The table lists the maximum zone-centre phonon frequency without LO shift, minimum optical phonon frequency and mean nearest-neighbour distance of 11 crystals of space group I4/mmm. All values were calculated with r2SCAN in the unnamed code.

| crystal | max. phonon at Γ, no LO shift (cm⁻¹) | min. optical phonon at Γ (cm⁻¹) | mean nearest-neighbour distance (Å) |
|---|---|---|---|
| Hf2Ag | 160 | 106.1 | 3.00 |
| Hf2Pd | 174 | 112.2 | 2.88 |
| SrGe4 | 193 | 73.2 | 2.79 |
| Al7Ni | 378 | 91.8 | 2.69 |
| Ba2HfS4 | 359 | 57.7 | 2.68 |
| InNi2Cu | 249 | 146.8 | 2.59 |
| ThNi2Si2 | 354 | 106.2 | 2.49 |
| Ga4Ni | 244 | 81.3 | 2.42 |
| K2Na3F5 | 372 | 57.4 | 2.31 |
| HfTa3C4 | 648 | 104.0 | 2.25 |
| HfH2 | 1412 | 1018.8 | 2.04 |

No crystal in the table has a mean nearest-neighbour distance above that of Hf2Ag, which is 3.00 Å. No crystal has one below that of HfH2, which is 2.04 Å. The maximum zone-centre phonon frequency without LO shift and the mean nearest-neighbour distance tend to move in opposite directions. There may be exceptions. Compare Al7Ni with Ga4Ni. Al7Ni has a maximum zone-centre phonon frequency without LO shift of 378 cm⁻¹, Ga4Ni one of 244 cm⁻¹. Still, Al7Ni has a larger mean nearest-neighbour distance, with 2.69 Å against 2.42 Å.